The table below collects the calculated electron affinity, mean nearest-neighbour distance, surface energy and band gap of 10 films that contain nitrogen, obtained with r2SCAN in the unnamed plane-wave code.

\begin{tabular}{lrrrrrr}
\hline
crystal & crystal structure & film & electron affinity (eV) & mean nearest-neighbour distance (Å) & surface energy (J/m²) & band gap (eV) \\
\hline
CsCSN(100) & Pnma & 12.3 Å & 0.93 & 1.79 & 0.14 & 4.85 \\
AlN(110) & zinc blende & 13.9 Å & 2.55 & 1.86 & 2.52 & 3.23 \\
YScInN3(110) & I4mm & 9.4 Å & 2.57 & 2.25 & 1.00 & 1.20 \\
Hf2N2O(100) & C2/m & 17.8 Å & 2.61 & 2.10 & 1.80 & 2.37 \\
YSc2InN4(100) & I-4m2 & 6.9 Å & 2.62 & 2.23 & 1.11 & 1.19 \\
ScN(001) & rock salt & 6.7 Å & 3.08 & 2.19 & 1.38 & 0.54 \\
GaAlN2(11-20) & P3m1 & 4.8 Å & 3.59 & 1.84 & 2.31 & 2.01 \\
YAlInN3(11-20) & P3m1 & 6.5 Å & 3.65 & 2.03 & 1.61 & 0.25 \\
YAl4N5(100) & C2/m & 17.4 Å & 5.01 & 1.97 & 2.79 & 0.45 \\
GaAgBrN(11-20) & R3m & 8.3 Å & 5.46 & 2.09 & 0.37 & 0.89 \\
\hline
\end{tabular}

With 5.46 eV, GaAgBrN(11-20) has the largest electron affinity in the table, and CsCSN(100) has the smallest, at 0.93 eV. Broadly, the electron affinity and the band gap move in opposite directions, with some exceptions. An exception appears with GaAlN2(11-20) and YSc2InN4(100). Although GaAlN2(11-20) has the larger electron affinity (3.59 eV against 2.62 eV), its band gap of 2.01 eV is larger than the 1.19 eV of YSc2InN4(100). Similar in electron affinity (2.55 eV and 2.57 eV), the crystals AlN(110) and YScInN3(110) nonetheless differ markedly in band gap, at 3.23 eV and 1.20 eV.